We calculated bulk modulus, band gap and Debye temperature for 11 crystals of space group Fm-3m that contain oxygen. The method was PBEsol and the program was Quantum ESPRESSO. The results are collected in the table below.

```
crystal    bulk modulus (GPa)  band gap (eV)  elastic Debye temperature (K)
Sr2TiSnO6              171.43            3.2                         591.82
KBa2BrO6                86.77            1.5                         366.43
Sr2NbAlO6              181.11            3.1                         656.28
Ba2TaSnO6              138.76            0.0                         400.75
SrTi2PbO6              188.26            1.9                         576.82
Ca6SiGeO2               64.49            0.0                         504.51
Ca6GeO8                113.18            2.8                         623.95
Sr6GeO8                 96.43            1.7                         445.90
KLaTi2O6               194.13            1.8                         678.99
Sr2MgSO6               149.96            2.3                         669.38
Ba2MgSO6               137.17            1.5                         512.80
```

For the Debye temperature, the two ends of the range are KLaTi2O6 and KBa2BrO6. KLaTi2O6 sits at the top with 678.99 K, and KBa2BrO6 sits at the bottom with 366.43 K. For most crystals here, the Debye temperature and the band gap change in the same direction. A higher Debye temperature usually comes with a larger band gap. KLaTi2O6 and Sr2TiSnO6 go against this tendency. KLaTi2O6 has the higher Debye temperature of the two (678.99 K and 591.82 K), but its band gap of 1.8 eV is smaller than that of Sr2TiSnO6, which is 3.2 eV. Ca6SiGeO2 and Ba2MgSO6 have nearly the same Debye temperature, 504.51 K and 512.80 K. Their values of band gap, however, differ clearly: 0.0 eV against 1.5 eV.